I computed density and shear modulus for 10 crystals of space group C2/m with PET-OMat-S, using UPET. The results are in the table.

| crystal | density (g/cm³) | shear modulus (GPa) |
|---|---|---|
| NiCuAg2Au4Sn4 | 11.190 | 18.0 |
| Ti3Mo4 | 7.854 | 40.8 |
| MnFe2Ni3 | 8.301 | 70.0 |
| VZn2AsO7 | 4.444 | 30.4 |
| Pb7Te2S5 | 7.539 | 23.2 |
| AlGa2In3N6 | 7.363 | 85.6 |
| Al5NiCu4 | 5.425 | 64.5 |
| HfTi5W2C8 | 8.686 | 183.4 |
| Zr2Si3Pb | 6.910 | 58.5 |
| Ti3Ta2NbC6 | 8.616 | 179.1 |

The density does not track the shear modulus here, as far as I can see. Of all entries, NiCuAg2Au4Sn4 has the highest density (11.190 g/cm³) and VZn2AsO7 the lowest (4.444 g/cm³).